## Results for crystals that contain bismuth: Poisson's ratio and volume per atom

Calculated values of Poisson's ratio and volume per atom follow for 8 crystals that contain bismuth. Method: PBE+D3(BJ). Program: unnamed code.

<table>
<tr><th>crystal</th><th>structure</th><th>Poisson's ratio</th><th>volume per atom (Å³)</th></tr>
<tr><td>CuBiO2</td><td>P4mm</td><td>0.362</td><td>14.18</td></tr>
<tr><td>BiSbN2F2</td><td>C2/c</td><td>0.263</td><td>14.94</td></tr>
<tr><td>CdBiBrO2</td><td>P2_1/m</td><td>0.332</td><td>20.22</td></tr>
<tr><td>PdBi2</td><td>I4/mmm</td><td>0.356</td><td>24.05</td></tr>
<tr><td>Bi4TeSe5</td><td>R3m</td><td>0.250</td><td>28.95</td></tr>
<tr><td>InBi2SbTe4S2</td><td>Pm</td><td>0.281</td><td>29.43</td></tr>
<tr><td>ScBiTe3</td><td>R3m</td><td>0.240</td><td>30.93</td></tr>
<tr><td>BiSbTe3</td><td>P2_1/m</td><td>0.235</td><td>32.55</td></tr>
</table>

The lowest Poisson's ratio is that of BiSbTe3, 0.235. The highest is that of CuBiO2, 0.362. As a rule, though with exceptions, a crystal with a higher Poisson's ratio here has a smaller volume per atom. PdBi2 and BiSbN2F2 are an exception. The Poisson's ratio of PdBi2, 0.356, exceeds that of BiSbN2F2, 0.263, yet the volume per atom of PdBi2 is larger: 24.05 Å³ against 14.94 Å³. Taking the 4 crystals that contain tellurium, the Poisson's ratio averages 0.252, against 0.328 for the remainder.